Results for crystals with the zinc-blende structure: elastic constant C11 and mean nearest-neighbour distance

For 7 crystals with the zinc-blende structure, we calculated the elastic constant C11 and mean nearest-neighbour distance with PBE, using CP2K. The results are collected in the table.

<table>
<tr><th>crystal</th><th>C11 (GPa)</th><th>mean nearest-neighbour distance (Å)</th></tr>
<tr><td>PdSi</td><td>90.33</td><td>2.365</td></tr>
<tr><td>AlP</td><td>124.85</td><td>2.385</td></tr>
<tr><td>SiSn</td><td>90.03</td><td>2.635</td></tr>
<tr><td>PbTe</td><td>26.48</td><td>3.182</td></tr>
<tr><td>SiPb</td><td>66.19</td><td>2.736</td></tr>
<tr><td>SiGe</td><td>130.34</td><td>2.430</td></tr>
<tr><td>SnC</td><td>192.30</td><td>2.217</td></tr>
</table>

With 3.182 Å, the mean nearest-neighbour distance of PbTe is the largest in this table. The mean nearest-neighbour distance of SnC, 2.217 Å, is the smallest. As a tendency, a crystal with a larger mean nearest-neighbour distance has a lower elastic constant C11. SiGe and PdSi go against this tendency. The mean nearest-neighbour distance is 2.430 Å for SiGe and 2.365 Å for PdSi, so it is larger for SiGe, but the elastic constant C11 of SiGe is higher: 130.34 GPa compared with 90.33 GPa. The series SiGe 2.430 Å, SiSn 2.635 Å, SiPb 2.736 Å replaces one element by the next one down its group, and each replacement raises the mean nearest-neighbour distance.